We consider 8 crystals that contain cobalt. Their formation energy, density and mean nearest-neighbour distance were computed in VASP at the PBEsol level and are listed below. Unlike the other columns, the mean atomic mass requires no calculation. The formula determines it.

| crystal | formation energy (eV/atom) | density (g/cm³) | mean atomic mass (u) | mean nearest-neighbour distance (Å) |
|---|---|---|---|---|
| Co2NiRu2 (R3m) | 0.1556 | 10.635 | 75.74 | 2.4927 |
| V2Co3Si4 (P-3m1) | −0.3904 | 5.574 | 43.45 | 2.2995 |
| TiAl8Co4 (I4/mmm) | −0.4744 | 4.816 | 38.42 | 2.4796 |
| Co4Ir (I4/mmm) | 0.0698 | 12.702 | 85.59 | 2.4596 |
| CoNi2B3 (Cmcm) | −0.3558 | 7.457 | 34.79 | 1.9291 |
| Nb3Co7W3 (R3m) | −0.1540 | 12.443 | 95.60 | 2.4820 |
| Fe3Co4Pd (Pm) | 0.0573 | 9.291 | 63.71 | 2.4042 |
| CoRu (CsCl type) | 0.3547 | 11.084 | 80.00 | 2.4970 |

Crystals with a higher density tend to have a higher formation energy as well. The rule is not strict. Co4Ir is an exception. Its density is higher than that of CoRu (12.702 g/cm³ against 11.084 g/cm³). Yet its formation energy, 0.0698 eV/atom, is lower than that of CoRu, 0.3547 eV/atom. At the top of the range lies CoRu, with a formation energy of 0.3547 eV/atom. At the bottom lies TiAl8Co4, with −0.4744 eV/atom.